Defect formation energy, maximum shift of a host atom and outward shift of the neighbours for a set of magnesium vacancies in crystals that contain oxygen

Shown below are 10 magnesium vacancies in crystals that contain oxygen with their defect formation energy, maximum shift of a host atom and outward shift of the neighbours. All values were calculated with PET-OMat-S using UPET 0.3.1.

| crystal | crystal structure | defect | defect formation energy (eV) | max. shift of a host atom (Å) | mean outward shift of neighbours (Å) |
|---|---|---|---|---|---|
| MgSb2O6 | P4_2/mnm | Mg vacancy, cell of 35 atoms | 9.7 | 0.05 | 0.0 |
| Mg2PbS3O12 | P6_3/m | Mg vacancy, cell of 35 atoms | 8.1 | 0.90 | 0.5 |
| Mg2Zn3O5 | R3m | Mg vacancy (site 1 of 2), cell of 29 atoms | 8.0 | 0.29 | 0.3 |
| Mg3Zn4O7 | R3m | Mg vacancy (site 1 of 3), cell of 41 atoms | 8.0 | 0.28 | 0.3 |
| MgZnO2 | Cm | Mg vacancy (site 1 of 2), cell of 35 atoms | 7.9 | 0.45 | 0.3 |
| Mg4NbAlO8 | I-4 | Mg vacancy, cell of 27 atoms | 7.8 | 0.49 | 0.2 |
| Mg6ZnO7 | C2/m | Mg vacancy (site 3 of 3), cell of 41 atoms | 7.5 | 0.18 | 0.1 |
| Mg2ZnO3 | Pmmm | Mg vacancy (site 1 of 3), cell of 47 atoms | 7.2 | 0.15 | 0.1 |
| Mg6ZnCdO8 | P4/mmm | Mg vacancy (site 1 of 3), cell of 31 atoms | 6.9 | 0.22 | 0.2 |
| Mg2SiGeO6 | Cm | Mg vacancy (6-fold site), cell of 29 atoms | 5.4 | 1.64 | 0.2 |

The maximum shift of a host atom ranges from 0.05 Å for the Mg vacancy in MgSb2O6 to 1.64 Å for the Mg vacancy in Mg2SiGeO6. On the whole, the outward shift of the neighbours and the maximum shift of a host atom rise together: where the outward shift of the neighbours is larger, the maximum shift of a host atom is mostly larger too. The trend does not hold everywhere. Compared with the Mg vacancy in Mg2SiGeO6, the Mg vacancy in Mg2Zn3O5 has a larger outward shift of the neighbours (0.3 Å against 0.2 Å), but its maximum shift of a host atom is smaller (0.29 Å against 1.64 Å). The 6 crystals that contain zinc have a mean maximum shift of a host atom of 0.26 Å, compared with 0.77 Å for the others. Defect energies here are for neutral defects, with atoms exchanged with the pure elements.